The table lists mean nearest-neighbour distance and density of states near the Fermi level for 11 films that contain silicon. All values were calculated with PBEsol in VASP 6.6.1.

```
crystal         crystal structure                     film  mean nearest-neighbour distance (Å)  DOS within 0.2 eV of the Fermi level (states/eV per atom)
LaYSi(100)                 I4/mmm                    8.9 Å                                2.980                                                      1.333
TiCoSi(010)                  Pnma                    3.7 Å                                2.326                                                      0.894
TaPtSi2(100)               Pmn2_1                    3.5 Å                                2.402                                                      0.852
TiVSi2(010)                  Cmmm                    8.4 Å                                2.511                                                      0.792
WMoSi3Ge(110)                P4mm                    6.8 Å                                2.531                                                      0.666
TiSi(10-10)             NiAs type                   11.8 Å                                2.512                                                      0.588
W2Mo3Si10(100)                  –    8 Å, W at the surface                                2.551                                                      0.574
WMo2Si6(001)                    –  10 Å, Mo at the surface                                2.552                                                      0.493
NiPtSi(110)          half-Heusler                    9.7 Å                                2.342                                                      0.420
Pd2SiGe(100)               Pmn2_1                    5.1 Å                                2.408                                                      0.379
NiPtSi2(010)                    –  11 Å, Si at the surface                                2.329                                                      0.340
```

The mean nearest-neighbour distance is largest for LaYSi(100) (2.980 Å) and smallest for TiCoSi(010) (2.326 Å). The mean nearest-neighbour distance and the density of states near the Fermi level show no clear relation in this table. For TaPtSi2(100) and Pd2SiGe(100), the mean nearest-neighbour distance is close: 2.402 Å and 2.408 Å. The density of states near the Fermi level, however, is 0.852 states/eV per atom for TaPtSi2(100) and 0.379 states/eV per atom for Pd2SiGe(100).